Density and volume per atom computed for a set of crystals of space group P4/mmm that contain sulfur

The table lists the density and volume per atom of 16 crystals of space group P4/mmm that contain sulfur, calculated with PBE in VASP 6.6.1. The mean atomic mass is not a result of the calculations but follows from the formula.

| crystal | density (g/cm³) | mean atomic mass (u) | volume per atom (Å³) |
|---|---|---|---|
| Be2B2S5 | 2.4 | 22.22 | 15.2 |
| K4PbS3 | 2.7 | 57.47 | 35.9 |
| KScS2 | 2.7 | 37.04 | 22.6 |
| Ga2S | 3.3 | 57.17 | 28.7 |
| GaS2 | 3.5 | 44.61 | 21.1 |
| CuS3 | 4.2 | 39.93 | 15.9 |
| TiSnS4 | 4.6 | 49.14 | 17.7 |
| SbS | 5.2 | 76.91 | 24.6 |
| MgCd2SO2 | 5.2 | 52.20 | 16.6 |
| SbTeS | 5.2 | 93.81 | 29.8 |
| RuS2 | 5.6 | 55.06 | 16.3 |
| Zr2PdS3 | 6.3 | 64.17 | 16.9 |
| NbWS4 | 6.4 | 67.50 | 17.6 |
| TlMoS2 | 6.4 | 91.11 | 23.7 |
| Zr3SeS2 | 6.6 | 69.46 | 17.5 |
| WS3 | 7.9 | 70.00 | 14.7 |

- The highest density in the table belongs to WS3, at 7.9 g/cm³, and the lowest to Be2B2S5, at 2.4 g/cm³.
- In general, the mean atomic mass is higher where the density is higher.
- An exception appears when NbWS4 is compared with SbTeS. With a density of 6.4 g/cm³ against 5.2 g/cm³, NbWS4 has the higher density, while its mean atomic mass (67.50 u) is lower than that of SbTeS (93.81 u).
- The lower density of SbTeS does not come from lighter atoms, since its atoms are the heavier ones. It comes from the room they take up. The volume per atom is 29.8 Å³ for SbTeS and 17.6 Å³ for NbWS4. Since density is mass over volume per atom, this settles the comparison.